Reading a table of effective hole mass and minimum direct gap for crystals that contain lead

Each row of the table is one of 13 crystals that contain lead, and the columns give the effective hole mass and minimum direct gap. These values were obtained by calculation with PBE in CP2K 2026.2. The geometry of each crystal comes from an earlier relaxation with PBEsol, a separate method.

```
crystal       structure  hole mass (mₑ)  minimum direct gap (eV)
Cs2Pb2Br3Cl3       Pmmm             0.1                     1.45
CdPb3S4            R-3m             0.3                     0.52
Pb2TeS5            C2/c             0.4                     0.87
CaZrTiPbO6         Pmm2             0.5                     3.01
SrHfTiPbO6         Pmm2             0.5                     2.88
ScNbPb2O6          Amm2             0.5                     2.61
Ti2SnPb3O9           Cm             0.6                     2.51
HfTiPb2O6           R3m             0.6                     2.74
ZrPb4O6            R-3c             0.9                     1.52
HfPbBi2O6          Pmm2             1.1                     1.10
SiGe2PbO8          Cmmm             1.6                     0.80
Al2PbO4            Ama2             1.6                     3.96
HfSn2Pb3O9       P4/mmm             1.6                     2.40
```

Of all the crystals listed, Al2PbO4 has the largest minimum direct gap and CdPb3S4 the smallest minimum direct gap, with 3.96 eV and 0.52 eV. The minimum direct gap and the effective hole mass do not follow each other in any clear way across these crystals. Averaged over the 10 crystals that contain oxygen, the minimum direct gap is 2.35 eV, compared with 0.95 eV for the remaining crystals.

Calculations like these do not tell us whether all of these crystals can actually be made. Some of them exist only on paper.